We begin with a table of 12 iodine-doped crystals that contain bromine, giving the substitution energy and gap between filled and empty levels of each as calculated with PBEsol in the program VASP.

```
crystal     crystal structure                            defect  substitution energy (eV)  gap between filled and empty levels (eV)
YBi2BrO4               P4/mmm         I-doped, cell of 32 atoms                     0.517                                      1.22
Mg3Br4F2               I4/mmm         I-doped, cell of 36 atoms                     0.705                                      3.04
LiH2BrO                  Cmcm         I-doped, cell of 40 atoms                     0.653                                      4.04
CaBr2                    Pnnm         I-doped, cell of 24 atoms                     0.645                                      4.11
LaBr3                  P6_3/m         I-doped, cell of 24 atoms                     0.662                                      3.01
Cs2AgBiBr6              Fm-3m         I-doped, cell of 30 atoms                     0.427                                      0.97
NaAgBr2                  R-3m         I-doped, cell of 28 atoms                     0.394                                      1.97
AuBr                        –  I-doped, sheet, cell of 36 atoms                     0.033                                      2.00
SbSeBr                   Pnma         I-doped, cell of 24 atoms                     0.297                                      1.20
Ge2PBr                      –  I-doped, sheet, cell of 32 atoms                     0.325                                      1.10
Li2BrCl                  Imma         I-doped, cell of 32 atoms                     0.862                                      4.57
BaBr2                    Pnma         I-doped, cell of 24 atoms                     0.500                                      3.87
```

The gap between filled and empty levels and the substitution energy broadly rise together: the crystals with a larger gap between filled and empty levels are, for the most part, those with a higher substitution energy. Compare I-doped AuBr with I-doped Cs2AgBiBr6: I-doped AuBr has the larger gap between filled and empty levels, 2.00 eV as against 0.97 eV, and yet its substitution energy (0.033 eV) is lower than that of I-doped Cs2AgBiBr6 (0.427 eV). The largest gap between filled and empty levels in the table belongs to I-doped Li2BrCl, at 4.57 eV, and the smallest to I-doped Cs2AgBiBr6, at 0.97 eV.

The defects are neutral, and their energies are for atoms exchanged with the pure elements.